Films with (001) faces, ionisation energy, minimum direct gap and electron affinity

The table below lists 8 films with (001) faces with their ionisation energy, minimum direct gap and electron affinity. All values were calculated with r2SCAN in GPAW.

| crystal | crystal structure | film | ionisation energy (eV) | minimum direct gap (eV) | electron affinity (eV) |
|---|---|---|---|---|---|
| MgTiO3(001) | C2/m | 6.4 Å | 7.1 | 3.55 | 3.562 |
| Ta2O5(001) | C2/c | 13.4 Å | 8.7 | 3.33 | 5.488 |
| TiO2(001) | Pnma | 13.5 Å | 6.9 | 3.13 | 3.872 |
| Si(001) | diamond | 4.1 Å, H-capped | 5.9 | 2.81 | 3.317 |
| BaO2(001) | I4/mmm | 10.3 Å | 4.6 | 2.77 | 1.808 |
| Na3SbS4(001) | I-43m | 7.1 Å | 6.7 | 2.70 | 3.998 |
| BaS(001) | rock salt | 12.9 Å | 4.4 | 2.47 | 1.897 |
| Ge(001) | diamond | 5.7 Å, H-capped | 5.3 | 2.32 | 3.002 |

In most cases, the crystal with the larger electron affinity also has the higher ionisation energy. Na3SbS4(001) and MgTiO3(001) go against this tendency. With an electron affinity of 3.998 eV, Na3SbS4(001) is above MgTiO3(001) (3.562 eV), while the ionisation energy of Na3SbS4(001), 6.7 eV, is lower than that of MgTiO3(001), 7.1 eV. Of all crystals here, BaO2(001) comes out with the smallest electron affinity, 1.808 eV. At the other end is Ta2O5(001), with 5.488 eV.